The table below lists the elastic constant C44 and lattice parameter c of 7 crystals with the wurtzite structure. All values were calculated with PW91 using SIESTA.

| crystal | C44 (GPa) | c (Å) |
|---|---|---|
| BP | 129.1 | 5.345 |
| GaP | 42.1 | 6.436 |
| CdSe | 12.9 | 7.085 |
| ZnSe | 24.0 | 6.586 |
| ZnO | 56.8 | 5.264 |
| AlP | 37.2 | 6.414 |
| InP | 26.2 | 6.930 |

Among the crystals in the table, BP has the highest elastic constant C44 (129.1 GPa), and CdSe has the lowest elastic constant C44 (12.9 GPa). If we compare the elastic constant C44 with the lattice parameter c, we see a general tendency for a higher elastic constant C44 to come with a smaller lattice parameter c. BP and ZnO are one example that goes against this tendency. BP has the higher elastic constant C44 (129.1 GPa against 56.8 GPa), but its lattice parameter c is larger: 5.345 Å against 5.264 Å. In BP 129.1 GPa, AlP 37.2 GPa, GaP 42.1 GPa, InP 26.2 GPa, where only one element changes down a group, we might expect a steady trend in the elastic constant C44, but there is none.